Work function, density of states near the Fermi level and surface energy of films that contain niobium

For 13 films that contain niobium, we calculated the work function, density of states near the Fermi level and surface energy. The calculations used PBE and were carried out in VASP.

| crystal | crystal structure | film | work function (eV) | DOS within 0.2 eV of the Fermi level (states/eV per atom) | surface energy (J/m²) |
|---|---|---|---|---|---|
| HfTa2NbO8(010) | Imm2 | 10.5 Å | 3.35 | 0.39 | 0.8 |
| Sc2Nb2AgAu(010) | Cm | 7.6 Å | 3.60 | 0.94 | 1.5 |
| Ta2NbC3(110) | I4/mmm | 9.0 Å | 3.53 | 0.37 | 1.5 |
| TiTaNbC3(010) | Imm2 | 4.4 Å | 3.46 | 0.44 | 1.7 |
| Ta2NbSi3Ge3(001) | C2 | 6.7 Å | 4.28 | 0.79 | 2.0 |
| NbWSi4(010) | Cmmm | 4.0 Å | 4.43 | 1.06 | 2.2 |
| Hf2NbN3(10-10) | P-3m1 | 5.5 Å | 4.11 | 0.68 | 2.4 |
| TaNbN2(11-20) | P-6m2 | 4.5 Å | 4.08 | 0.73 | 2.4 |
| NbMoCN(11-20) | P3m1 | 7.3 Å | 3.74 | 0.42 | 2.5 |
| Nb3Co8(100) | C2/m | 8.0 Å | 4.25 | 1.26 | 2.6 |
| NbAl2Ru3(10-10) | P-3m1 | 3.8 Å | 4.55 | 1.18 | 2.6 |
| HfNbW2C3(11-20) | R3m | 7.9 Å | 3.71 | 0.53 | 2.9 |
| Zr3NbC4(11-20) | R-3m | 8.2 Å | 3.41 | 0.31 | 3.1 |

In most cases, the crystals with the larger work function also show the higher density of states near the Fermi level. Hf2NbN3(10-10) and Sc2Nb2AgAu(010) break the pattern. The work function of Hf2NbN3(10-10), 4.11 eV, is larger than the 3.60 eV of Sc2Nb2AgAu(010). Even so, its density of states near the Fermi level is lower: 0.68 states/eV per atom against 0.94 states/eV per atom.

On average, the work function is 3.57 eV for the 5 crystals that contain carbon. For the rest, it is 4.08 eV. At the top of the work function scale sits NbAl2Ru3(10-10), with 4.55 eV. At the bottom sits HfTa2NbO8(010), with 3.35 eV. By work function, Ta2NbSi3Ge3(001) and Nb3Co8(100) are close to twins, at 4.28 eV and 4.25 eV. By density of states near the Fermi level, they are clearly apart, at 0.79 states/eV per atom and 1.26 states/eV per atom.